**Table of lattice parameter c and maximum zone-centre phonon frequency without LO shift for crystals of the CdI2 type**

Unnamed-code calculations with HISS gave the lattice parameter c and maximum zone-centre phonon frequency without LO shift of the 6 crystals of the CdI2 type tabulated below.

| crystal | c (Å) | max. phonon at Γ, no LO shift (cm⁻¹) |
|---|---|---|
| Cu2Ru | 6.51 | 223.82 |
| Cu2Ir | 6.38 | 239.83 |
| BaGe2 | 5.40 | 229.74 |
| BaPb2 | 5.49 | 111.79 |
| Cu2Rh | 6.34 | 236.89 |
| BaSi2 | 5.40 | 427.02 |

The highest maximum zone-centre phonon frequency without LO shift belongs to BaSi2 (427.02 cm⁻¹), the lowest maximum zone-centre phonon frequency without LO shift to BaPb2 (111.79 cm⁻¹). No clear link between lattice parameter c and maximum zone-centre phonon frequency without LO shift appears here.